The table below lists the work function and density of states near the Fermi level of 8 films with (11-20) faces, and every value in it was calculated with PBEsol in Quantum ESPRESSO 7.5.

| crystal | crystal structure | film | work function (eV) | DOS within 0.2 eV of the Fermi level (states/eV per atom) |
|---|---|---|---|---|
| Sc2CuGeN4(11-20) | P-6m2 | 5.1 Å | 4.1 | 0.31 |
| AlAu2Sn(11-20) | P-6m2 | 8.2 Å | 4.4 | 0.34 |
| S(11-20) | Pm-3m | 8.9 Å | 5.1 | 0.49 |
| CoRh(11-20) | WC type | 6.5 Å | 4.5 | 1.37 |
| In2Bi(11-20) | P-6m2 | 13.6 Å | 3.9 | 0.52 |
| NbWMo(11-20) | P3m1 | 6.7 Å | 4.7 | 0.98 |
| HfSn(11-20) | R-3m | 6.4 Å | 3.6 | 1.22 |
| ZrBeB(11-20) | P-6m2 | 5.1 Å | 3.9 | 0.51 |

For these crystals, the work function varies without any clear link to the density of states near the Fermi level. If we sort the table by density of states near the Fermi level, CoRh(11-20) comes out on top with 1.37 states/eV per atom, and Sc2CuGeN4(11-20) sits at the bottom with 0.31 states/eV per atom.